Calculated maximum zone-centre phonon frequency without LO shift, static permittivity, minimum optical phonon frequency and formation energy for crystals that contain oxygen

For 9 crystals that contain oxygen I calculated the maximum zone-centre phonon frequency without LO shift, static permittivity, minimum optical phonon frequency and formation energy with r2SCAN+D3(BJ)-ATM, using the unnamed code, and collected the results in the table below.

\begin{tabular}{lrrrr}
\hline
crystal & max. phonon at Γ, no LO shift (cm⁻¹) & static relative permittivity & min. optical phonon at Γ (cm⁻¹) & formation energy (eV/atom) \\
\hline
HfTiO4 (I4\_1md) & 819 & 183.56 & 71 & -3.539 \\
Sr2NbAlO6 (Fm-3m) & 856 & 24.85 & 41 & -3.339 \\
TiSiO4 (I-4m2) & 815 & 14.09 & 257 & -3.048 \\
SiO2 (P3\_221) & 1161 & 4.50 & 133 & -3.039 \\
MgTiO3 (P4mm) & 828 & 12.82 & 104 & -3.006 \\
Hf2SiSnO8 (I-4m2) & 959 & 37.78 & 48 & -3.000 \\
LiTaO3 (R3c) & 921 & 36.70 & 146 & -2.970 \\
TiGeO4 (I-4m2) & 767 & 16.21 & 197 & -2.542 \\
ScAuO2 (P6\_3/mmc) & 700 & 13.45 & 45 & -2.455 \\
\hline
\end{tabular}

In this table I can't see any clear relation between static permittivity and formation energy. The static permittivity ranges from 4.50 for SiO2 up to 183.56 for HfTiO4.